## Computed change in volume per atom, distance to the site's neighbours and maximum gap near the Fermi level, point defects in crystals that contain hydrogen

Below are calculated values of change in volume per atom, distance to the site's neighbours and maximum gap near the Fermi level for 10 point defects in crystals that contain hydrogen. All calculations used r2SCAN in VASP.

| crystal | crystal structure | defect | change in volume (%) | mean distance to neighbours (Å) | max. gap near the Fermi level (eV) |
|---|---|---|---|---|---|
| CsHSO4 | P2_1/c | K-doped, cell of 28 atoms | −4.11 | 3.1803 | 6.346 |
| RbNaH2 | P4/mmm | K-doped, cell of 32 atoms | −1.74 | 2.6906 | 2.568 |
| CsH | CsCl type | F-doped, cell of 32 atoms | −1.26 | 3.2490 | 3.214 |
| SrCaOsH6 | F-43m | Ru-doped, cell of 36 atoms | −0.28 | 1.7127 | 2.762 |
| RbH | rock salt | Ba-doped, cell of 54 atoms | −0.10 | 2.7512 | 3.166 |
| H4NF | P6_3mc | 12.5% O | 1.22 | 1.1694 | 6.252 |
| Li3AlH6 | R-3 | Hg-doped, cell of 40 atoms | 3.79 | 1.9170 | 2.420 |
| LiH2N | I-4 | 25% C | 4.85 | 1.1081 | 2.114 |
| NaHF2 | R-3m | Cd-doped, cell of 32 atoms | 4.87 | 2.5142 | 4.940 |
| LiHS | Pmc2_1 | Sb-doped, cell of 24 atoms | 6.45 | 1.7102 | 1.964 |

The distance to the site's neighbours is largest for F-doped CsH, at 3.2490 Å, and smallest for LiH2N with 25% C, at 1.1081 Å. Crystals with a larger change in volume per atom mostly have a smaller distance to the site's neighbours. The tendency does not hold for Cd-doped NaHF2 and H4NF with 12.5% O. Although Cd-doped NaHF2 has the larger change in volume per atom, 4.87 % against 1.22 %, its distance to the site's neighbours of 2.5142 Å is larger than the 1.1694 Å of H4NF with 12.5% O. With a change in volume per atom of 4.85 % for LiH2N with 25% C and 4.87 % for Cd-doped NaHF2, the two are almost equal in change in volume per atom. Their distance to the site's neighbours, at 1.1081 Å and 2.5142 Å, is not.